For 7 crystals that contain lead, the density, volume per atom, minimum direct gap and formation energy were calculated with r2SCAN+rVV10, using VASP, and are given below.

\begin{tabular}{lrrrrr}
\hline
crystal & structure & density (g/cm³) & volume per atom (Å³) & minimum direct gap (eV) & formation energy (eV/atom) \\
\hline
PbO & Pbcm & 9.64 & 19.23 & 2.66 & -1.3020 \\
SnPb3O6 & R3 & 8.37 & 16.59 & 2.45 & -1.4167 \\
SnPbO2 & Pmma & 7.92 & 18.77 & 0.55 & -1.3945 \\
SnPbF4 & P4/nmm & 7.15 & 15.55 & 3.77 & -2.5454 \\
SnPbSeS & Amm2 & 6.90 & 26.29 & 1.01 & -0.5578 \\
MgPbO2 & P4/nmm & 6.18 & 17.69 & 2.27 & -1.9659 \\
SnPbCl4 & R-3m & 4.40 & 29.41 & 3.00 & -1.2477 \\
\hline
\end{tabular}

The formation energy tended to follow the volume per atom. Crystals whose volume per atom was larger generally showed a higher formation energy. MgPbO2 and SnPb3O6 went against this. With a volume per atom of 17.69 Å³, MgPbO2 exceeded SnPb3O6, at 16.59 Å³, yet the formation energy of MgPbO2 was −1.9659 eV/atom and thus lower than the −1.4167 eV/atom of SnPb3O6. Averaged over the 4 crystals that contain oxygen, the volume per atom was 18.07 Å³. For the rest it was 23.75 Å³.